Calculations with PET-OMat-S in UPET gave the maximum zone-centre phonon frequency without LO shift, Debye temperature and Poisson's ratio of the 16 crystals of space group P-3m1 in this table.

```
crystal	max. phonon at Γ, no LO shift (cm⁻¹)	elastic Debye temperature (K)	Poisson's ratio
Hg2SnTe2Se	121	125.5	0.385
CaMg2Bi2	224	203.4	0.254
Zn2SnS3	258	296.1	0.319
NiPd	266	314.1	0.369
AlSb2P3	270	357.0	0.278
MnCo6	274	496.3	0.085
CaMg2P2	317	494.2	0.211
Ni2RuSi6	365	347.4	0.403
Ba2EuSi6	406	294.0	0.262
Nb2AlAsS4	429	359.0	0.313
HfTa2N3	530	352.3	0.373
HfVN2	536	549.6	0.259
TaMo3N4	590	668.7	0.255
Zr2VCN2	599	679.6	0.239
Hf2NbCN2	622	528.4	0.251
HfNb2CN2	633	526.0	0.272
```

Of these, HfNb2CN2 has the highest maximum zone-centre phonon frequency without LO shift (633 cm⁻¹) and Hg2SnTe2Se the lowest maximum zone-centre phonon frequency without LO shift (121 cm⁻¹). Crystals with a higher maximum zone-centre phonon frequency without LO shift mostly have a higher Debye temperature. Compare Ba2EuSi6 and AlSb2P3: Ba2EuSi6 has the higher maximum zone-centre phonon frequency without LO shift (406 cm⁻¹, 270 cm⁻¹), but the lower Debye temperature (294.0 K, 357.0 K). The 6 crystals that contain nitrogen have a mean maximum zone-centre phonon frequency without LO shift of 585 cm⁻¹, the others one of 293 cm⁻¹.